**A comparison of distance to the site's neighbours, maximum atomic spin moment and change in volume per atom in carbon-doped crystals**

The 10 carbon-doped crystals considered here were each calculated with PBEsol, using VASP 6.6.1, and their distance to the site's neighbours, maximum atomic spin moment and change in volume per atom are collected in the table.

| crystal | crystal structure | defect | mean distance to neighbours (Å) | max. spin moment of an atom (μB) | change in volume (%) |
|---|---|---|---|---|---|
| SrSi6N8 | Imm2 | C-doped, cell of 30 atoms | 1.81 | 0.3 | 1.175 |
| Hf3Si3N8 | R3 | C-doped, cell of 28 atoms | 1.88 | 0.3 | 1.040 |
| Li5NCl2 | R-3m | C-doped, cell of 32 atoms | 2.13 | 0.3 | 2.053 |
| Ti3CrN4 | P4/mmm | C-doped, cell of 32 atoms | 2.07 | 2.2 | 0.366 |
| Li4NF | I4_1/a | C-doped, cell of 48 atoms | 2.14 | 0.3 | 1.698 |
| HfSiO4 | I4_1/amd | C-doped, cell of 36 atoms | 1.77 | 0.7 | 1.257 |
| Mn6Ni16P7 | Fm-3m | C-doped, cell of 29 atoms | 2.08 | 3.4 | -2.776 |
| Al3Ga2InN6 | Cm | C-doped, cell of 36 atoms | 2.03 | 0.3 | 0.623 |
| GaAl3N4 | P3m1 | C-doped, +3% biaxial strain in the (0001) plane, cell of 32 atoms | 1.98 | 0.2 | 0.501 |
| Al5GaN6 | P31m | C-doped, cell of 36 atoms | 1.96 | 0.3 | 0.992 |

The largest distance to the site's neighbours in the table belongs to C-doped Li4NF, with 2.14 Å. At the other end of the range lies C-doped HfSiO4, with 1.77 Å. No consistent tendency in the maximum atomic spin moment can be read from the distance to the site's neighbours for this set of crystals. The mean distance to the site's neighbours is 1.82 Å for the 3 entries that contain silicon and 2.06 Å for all other entries.